## Minimum direct gaps of crystals that contain arsenic

The table lists the minimum direct gaps of 7 crystals that contain arsenic, calculated with PBEsol+D3(BJ) in PySCF. Relaxation of the crystal structures was done first, with PBEsol. Unlike the other columns, the mean atomic mass follows directly from the formula.

```json
[
  {"crystal": "AlGa2As3", "structure": "P3m1", "minimum direct gap (eV)": 0.7, "mean atomic mass (u)": 65},
  {"crystal": "GaAs", "structure": "zinc blende", "minimum direct gap (eV)": 0.3, "mean atomic mass (u)": 72},
  {"crystal": "Al2AsP", "structure": "R3m", "minimum direct gap (eV)": 2.1, "mean atomic mass (u)": 40},
  {"crystal": "GaAlAs2", "structure": "P3m1", "minimum direct gap (eV)": 0.7, "mean atomic mass (u)": 62},
  {"crystal": "Al2In3As2P3", "structure": "R3m", "minimum direct gap (eV)": 0.7, "mean atomic mass (u)": 64},
  {"crystal": "AlInAsP", "structure": "Pmm2", "minimum direct gap (eV)": 1.0, "mean atomic mass (u)": 62},
  {"crystal": "B6As", "structure": "R-3m", "minimum direct gap (eV)": 2.7, "mean atomic mass (u)": 20}
]
```

The mean atomic mass mostly falls as the minimum direct gap rises across the table. At 2.7 eV, the minimum direct gap of B6As is the largest in the table. That of GaAs, at 0.3 eV, is the smallest. The 3 crystals that contain gallium have a mean minimum direct gap of 0.6 eV. The others average 1.6 eV.